**Sheets that contain sulfur: band gap and energy above the bulk**

The table lists the band gap and energy above the bulk of 8 sheets that contain sulfur. All values were calculated with LDA in the unnamed code.

```
crystal            form  band gap (eV)  energy above the bulk (J/m²)
Pt3Se4S2   single layer           1.46                         0.367
SnS2           4 layers           1.06                         0.171
HfS2       single layer           0.99                         0.202
SnSeS          2 layers           0.76                         0.194
GaInSeS        3 layers           0.75                         0.191
Sb4Te4SeS  single layer           0.70                         0.270
ZrSnSe2S2      2 layers           0.00                         0.224
TaSnS4         2 layers           0.00                         0.229
```

No clear trend links the band gap to the energy above the bulk here. Averaged over the 4 crystals that contain tin, the energy above the bulk is 0.205 J/m². Averaged over the rest, it is 0.258 J/m².